**Computed formation energy and net spin moment per atom across crystals that contain sulfur**

This table brings together the formation energy and net spin moment per atom of 10 crystals that contain sulfur. The numbers come from calculations with PBE+D3(BJ) in GPAW. Mean atomic masses are included for reference. They come from the formulas, not from the calculations.

```
crystal    structure  mean atomic mass (u)  formation energy (eV/atom)  net moment per atom (μB)
VAlSe2S2        P2/m                  50.0                     −0.7505                      0.05
VW3S8          P-6m2                  71.6                     −0.9728                      0.07
TiVMo2S8       P-6m2                  45.6                     −1.0672                      0.07
NbVSnS6           Cm                  50.5                     −0.8438                      0.11
TiPS3            R-3                  35.0                     −0.8261                      0.13
ZrVS4          P-6m2                  45.1                     −1.1628                      0.13
VMoTe2SeS       P3m1                  85.5                     −0.5468                      0.14
NbVS4             Pm                  45.3                     −1.0780                      0.24
V2SeS3         P-6m2                  46.2                     −0.9166                      0.27
NiPSeS2           C2                  46.6                     −0.2624                      0.36
```

Across this set, knowing the mean atomic mass of a crystal says little about its net spin moment per atom. Among these crystals, NiPSeS2 has the largest net spin moment per atom, at 0.36 μB, while VAlSe2S2 has the smallest net spin moment per atom, at 0.05 μB. A nearly equal mean atomic mass, 45.6 u for TiVMo2S8 and 46.2 u for V2SeS3, does not mean a similar net spin moment per atom: here it is 0.07 μB against 0.27 μB.